The elastic constant C11, maximum zone-centre phonon frequency without LO shift and volume per atom of crystals that contain mercury

The table below lists the elastic constant C11, maximum zone-centre phonon frequency without LO shift and volume per atom of 12 crystals that contain mercury, all of which I calculated with Stillinger-Weber in LAMMPS.

```
crystal     structure  C11 (GPa)  max. phonon at Γ, no LO shift (cm⁻¹)  volume per atom (Å³)
ZnHg6Te6Se        R3m         70                                   277                 31.90
Zn5HgSe6         P3m1        103                                   333                 23.60
Zn3Hg2S5          R3m        130                                   455                 21.82
Cd7HgSe8         P3m1         95                                   259                 27.74
HgSe         wurtzite         78                                   216                 28.15
Hg3Te2Se         P3m1         68                                   204                 31.77
HgCdTe2           R3m         67                                   198                 33.84
CdHg4S5           R3m        107                                   368                 25.07
Zn2CdHgTe4        R3m         81                                   268                 30.96
Cd5Hg2S7          R3m        114                                   380                 24.92
Cd3Hg2SeS4        R3m        106                                   375                 25.52
ZnHgSe2        P6_3mc        100                                   317                 25.27
```

Crystals with a higher elastic constant C11 mostly have a higher maximum zone-centre phonon frequency without LO shift as well, though this is a tendency and not a strict rule. I noticed at least one case that does not fit. With 95 GPa, the elastic constant C11 of Cd7HgSe8 is higher than the 70 GPa of ZnHg6Te6Se, but the maximum zone-centre phonon frequency without LO shift of Cd7HgSe8 is lower, at 259 cm⁻¹ against 277 cm⁻¹.